The table lists the ionisation energy and minimum direct gap of 8 films with (10-10) faces, as calculated with RPBE in SIESTA. The crystal structures had been relaxed beforehand with PBE.

| crystal | crystal structure | film | ionisation energy (eV) | minimum direct gap (eV) |
|---|---|---|---|---|
| Ca2PbF6(10-10) | P-3m1 | 7.0 Å | 6.570 | 5.101 |
| BN(10-10) | wurtzite | 13.3 Å | 6.371 | 4.670 |
| MgCdSe2(10-10) | P6_3mc | 3.7 Å | 5.741 | 2.526 |
| Mg3Cd3Te2SeS3(10-10) | P31m | 19.5 Å | 5.698 | 1.757 |
| InN(10-10) | wurtzite | 6.2 Å | 4.997 | 0.818 |
| BP(10-10) | wurtzite | 16.6 Å | 4.849 | 1.504 |
| GaAs(10-10) | wurtzite | 10.6 Å | 4.737 | 1.078 |
| TlBiTe2(10-10) | R-3m | 6.6 Å | 4.193 | 0.196 |

Of the listed crystals, Ca2PbF6(10-10) has the highest ionisation energy, at 6.570 eV, and TlBiTe2(10-10) the lowest, at 4.193 eV. In general, the minimum direct gap is larger where the ionisation energy is higher. Not all crystals follow this pattern. For InN(10-10), the ionisation energy is 4.997 eV and thus higher than the 4.849 eV of BP(10-10), while the minimum direct gap of InN(10-10) (0.818 eV) is smaller than that of BP(10-10) (1.504 eV).